## Data brief: volume per atom, density and bulk modulus of crystals that contain tin

The table lists the volume per atom, density and bulk modulus of 19 crystals that contain tin, calculated with vdW-DF-cx in SIESTA.

```
crystal	structure	volume per atom (Å³)	density (g/cm³)	bulk modulus (GPa)
SnSeS	P2/m	24.22	5.3	39.2
SnC	zinc blende	16.53	6.6	115.0
LiMgPtSn	F-43m	17.06	8.4	88.2
LiMgAuSn	F-43m	18.61	7.7	66.5
Ni2AgSn	Heusler	14.52	9.8	149.7
Mg2Sn	antifluorite	26.23	3.5	43.2
ZnAg2SnS4	I-42m	23.04	4.8	62.8
SnO2	fluorite	11.40	7.3	189.5
Sn3N4	Fd-3m	13.81	7.1	152.1
LiMgPdSn	F-43m	17.15	6.2	75.0
SnTe2	R-3m	31.69	6.5	46.6
ZnCuAgSnS4	I-4	21.55	4.7	67.1
SnSeS	P3m1	24.82	5.1	35.1
Sn2SeS	R-3m	26.08	5.5	54.3
SnSe2	CdI2 type	25.78	5.9	36.3
Si3Sn	P-4m2	23.91	3.5	70.9
CdSn2Se2S	P3m1	24.84	6.0	61.9
Li2SnPb	P4/mmm	21.42	6.6	34.3
TiSnF8	Cmmm	13.06	4.1	50.0
```

The bulk modulus mostly fell as the volume per atom rose across the table. Sn2SeS (volume per atom 26.08 Å³, bulk modulus 54.3 GPa) and Li2SnPb (volume per atom 21.42 Å³, bulk modulus 34.3 GPa) did not fit: the crystal with the larger volume per atom had the higher bulk modulus. Si3Sn and TiSnF8 did not follow the tendency either. Although Si3Sn had the larger volume per atom, 23.91 Å³ to 13.06 Å³, its bulk modulus of 70.9 GPa was higher than the 50.0 GPa found for TiSnF8. Averaged over the 5 crystals that contain selenium, the bulk modulus was 45.4 GPa, against 86.5 GPa for the rest.